The maximum zone-centre phonon frequency without LO shift and density shown for the following 15 crystals of space group C222 were obtained by calculation, with SevenNet-l3i5 as the method and SevenNet as the code.

```
crystal,"max. phonon at Γ, no LO shift (cm⁻¹)",density (g/cm³)
TiC2O6,1261.01,2.7
Sn2CO6,1071.15,3.8
HfTi2O6,959.86,3.1
Ti2SnO6,943.75,2.7
ZrHfRu2O8,804.86,6.2
ZnBe2Cl6,522.47,1.9
W2MoSi6,349.85,8.6
Si5Pb3,346.78,7.0
AlPd2Ge,333.24,8.2
HfTa2Ge6,252.59,10.7
Ge5Pb3,160.24,8.2
In8CdPd,141.43,7.3
NiAuSn8,129.86,8.1
In2AuSn2,121.58,8.5
Sn5Pb3,104.60,8.3
```

- As a rule, the density is lower where the maximum zone-centre phonon frequency without LO shift is higher, though the trend is not strict.
- One exception is W2MoSi6. Its maximum zone-centre phonon frequency without LO shift of 349.85 cm⁻¹ is higher than the 141.43 cm⁻¹ of In8CdPd, but its density, 8.6 g/cm³, is higher than that of In8CdPd, 7.3 g/cm³.
- The maximum zone-centre phonon frequency without LO shift ranges from 104.60 cm⁻¹ for Sn5Pb3 to 1261.01 cm⁻¹ for TiC2O6.